This table contains 7 crystals of space group P3m1 that contain boron. Their lattice parameter a, band gap and density were computed with rSCAN in VASP. No calculation is involved in the mean atomic mass, which is given by the formula of each crystal.

\begin{tabular}{lrrrr}
\hline
crystal & a (Å) & band gap (eV) & mean atomic mass (u) & density (g/cm³) \\
\hline
AlBN2 & 2.8527 & 4.89 & 16.5 & 3.3 \\
Sc3Al2BN6 & 3.2448 & 3.04 & 23.6 & 3.3 \\
Y3Al2BN6 & 3.3991 & 2.04 & 34.6 & 4.2 \\
TaSi2B & 3.4719 & 0.00 & 62.0 & 7.5 \\
TaGe2B & 3.7812 & 0.00 & 84.3 & 8.2 \\
AlBSbAs & 3.8304 & 0.00 & 58.6 & 4.6 \\
TaSn2B & 3.9179 & 0.00 & 107.3 & 8.5 \\
\hline
\end{tabular}

A general tendency is observed for the lattice parameter a to fall as the band gap rises. The mean lattice parameter a is 3.1655 Å among the 3 crystals that contain nitrogen and 3.7504 Å among the others.